### Films that contain niobium, with work function and density of states near the Fermi level

For each of 17 films that contain niobium, work function and density of states near the Fermi level are given. These were obtained with PBEsol, run in GPAW 26.7.0.

| crystal | crystal structure | film | work function (eV) | DOS within 0.2 eV of the Fermi level (states/eV per atom) |
|---|---|---|---|---|
| NbW3(010) | Cmmm | 9.0 Å | 4.767 | 0.76 |
| Ta2NbN3(10-10) | P-62m | 13.5 Å | 4.675 | 0.40 |
| NbWO4(010) | Cmmm | 10.5 Å | 4.662 | 0.48 |
| Ta5NbN6(10-10) | P-62m | 4.5 Å | 4.604 | 0.92 |
| Nb2RhIr(110) | – | 8 Å, Ir at the surface | 4.600 | 1.16 |
| Nb2Al3Ga3(100) | – | 8 Å, Ga at the surface | 4.426 | 0.65 |
| TaNbSi4(0001) | – | 9 Å, Ta at the surface | 4.218 | 0.77 |
| NbWSi4(010) | P2_1/m | 9.1 Å | 4.166 | 0.56 |
| NbAl2Ru(100) | I-4m2 | 3.9 Å | 3.978 | 0.97 |
| Hf2NbC3(001) | – | 14 Å, Nb at the surface | 3.813 | 0.20 |
| Hf3Nb2C5(001) | – | 12 Å, Nb at the surface | 3.790 | 0.17 |
| Nb2WMo2(100) | C2/m | 13.0 Å | 3.763 | 0.66 |
| NbC(001) | rock salt | 8.9 Å | 3.660 | 0.39 |
| Zr2NbN3(10-10) | – | 8 Å, Nb at the surface | 3.616 | 0.40 |
| Nb5Se2S2(001) | C2/m | 20.8 Å | 3.571 | 0.58 |
| TiTa3Nb2(100) | – | 10 Å, Ti at the surface | 3.549 | 0.97 |
| Ti2NbN3(001) | Immm | 4.5 Å | 3.434 | 0.59 |

In this table, the density of states near the Fermi level does not follow the work function in any clear way. The mean density of states near the Fermi level is 0.25 states/eV per atom for the 3 crystals that contain carbon and 0.70 states/eV per atom for all others. With almost equal work function, 3.790 eV for Hf3Nb2C5(001) and 3.763 eV for Nb2WMo2(100), the two still differ clearly in density of states near the Fermi level (0.17 states/eV per atom and 0.66 states/eV per atom).